## Calculated net spin moments per atom for crystals that contain chromium

We calculated net spin moments per atom for 10 crystals that contain chromium. The runs used optB88-vdW in SIESTA 5.4.2. Results are in the table. Structures were not relaxed in these runs. They had been relaxed earlier with PBEsol. The mean atomic mass is not a calculated result. It follows from the formula.

```json
[
  {"crystal": "CrNiPd2O4", "structure": "P2/m", "net moment per atom (μB)": 0.481, "mean atomic mass (u)": 48.4},
  {"crystal": "Cr2CuS4", "structure": "I4_1/amd", "net moment per atom (μB)": 0.722, "mean atomic mass (u)": 42.3},
  {"crystal": "Nb2CrWN4", "structure": "Fmm2", "net moment per atom (μB)": 0.158, "mean atomic mass (u)": 59.7},
  {"crystal": "Cr2O3", "structure": "R-3c", "net moment per atom (μB)": 0.000, "mean atomic mass (u)": 30.4},
  {"crystal": "TiCrB3", "structure": "Cmcm", "net moment per atom (μB)": 0.217, "mean atomic mass (u)": 26.5},
  {"crystal": "Nb2CrWN4", "structure": "Pmm2", "net moment per atom (μB)": 0.136, "mean atomic mass (u)": 59.7},
  {"crystal": "Nb2CrWN4", "structure": "Amm2", "net moment per atom (μB)": 0.173, "mean atomic mass (u)": 59.7},
  {"crystal": "SrCrO3", "structure": "cubic perovskite", "net moment per atom (μB)": 0.000, "mean atomic mass (u)": 37.5},
  {"crystal": "CrAgO2", "structure": "C2/m", "net moment per atom (μB)": 0.000, "mean atomic mass (u)": 48.0},
  {"crystal": "Rb4CrS4", "structure": "P-43m", "net moment per atom (μB)": 0.222, "mean atomic mass (u)": 58.0}
]
```

CrNiPd2O4 and CrAgO2 have nearly the same mean atomic mass (48.4 u and 48.0 u). Their net spin moment per atom differs clearly: 0.481 μB against 0.000 μB. The net spin moment per atom does not follow the mean atomic mass in any clear way in this set.